Crystals of space group Pm: lattice parameter b and density

All values in the table are calculated. They cover the lattice parameter b and density of 11 crystals of space group Pm and come from PBE+D3(BJ) runs in VASP.

```
crystal       b (Å)  density (g/cm³)
Al2In2Te3Se3   3.93            5.566
MgZnO2         3.28            4.214
Ti4TeS7        3.29            3.884
Mo2SeS3        3.19            5.672
WTeS           3.31            8.908
Al3GaC2O2      3.24            3.676
TaWSeS3        3.26            7.965
BiSbTe2Se      4.25            7.205
InSb3Te4Se2    4.19            6.535
BiSb6AsSe12    4.01            6.261
W4Se7S         3.26            9.336
```

Across these crystals, the lattice parameter b shows no clear trend with the density. W4Se7S has the highest density in the table (9.336 g/cm³), and Al3GaC2O2 the lowest density (3.676 g/cm³).